### Computed ionisation energy and minimum direct gap of films with (110) faces

The values of ionisation energy and minimum direct gap shown here for 12 films with (110) faces come from PW91 calculations carried out in Quantum ESPRESSO 7.5. Before these calculations, all structures had been relaxed using PBEsol.

\begin{tabular}{lrrrr}
\hline
crystal & crystal structure & film & ionisation energy (eV) & minimum direct gap (eV) \\
\hline
LiCl(110) & – & 7 Å, Li at the surface & 6.8 & 5.10 \\
LiAgCl2(110) & – & 7 Å, Ag at the surface & 6.1 & 2.39 \\
GaN(110) & zinc blende & 9.5 Å & 5.8 & 1.70 \\
TlBr(110) & rock salt & 18.6 Å & 5.2 & 2.27 \\
InP(110) & zinc blende & 6.2 Å & 5.2 & 1.11 \\
SiGe(110) & zinc blende & 3.9 Å, H-capped & 5.0 & 2.17 \\
HfNF(110) & half-Heusler & 16.3 Å & 5.0 & 3.42 \\
Si3Ge2(110) & C2/m & 7.7 Å, H-capped & 4.9 & 1.66 \\
InAs(110) & zinc blende & 12.9 Å & 4.9 & 0.56 \\
PbS(110) & rock salt & 12.5 Å & 4.6 & 1.06 \\
GaSb(110) & zinc blende & 10.8 Å & 4.5 & 0.75 \\
YScN2(110) & P4/mmm & 4.7 Å & 2.8 & 0.38 \\
\hline
\end{tabular}

In this set, YScN2(110) has the smallest minimum direct gap, at 0.38 eV, and LiCl(110) the largest minimum direct gap, at 5.10 eV. Crystals with a larger minimum direct gap mostly show a higher ionisation energy as well, with some exceptions. This does not hold for HfNF(110) and GaN(110). The minimum direct gap of HfNF(110) is larger (3.42 eV against 1.70 eV), but its ionisation energy of 5.0 eV is lower than the 5.8 eV of GaN(110).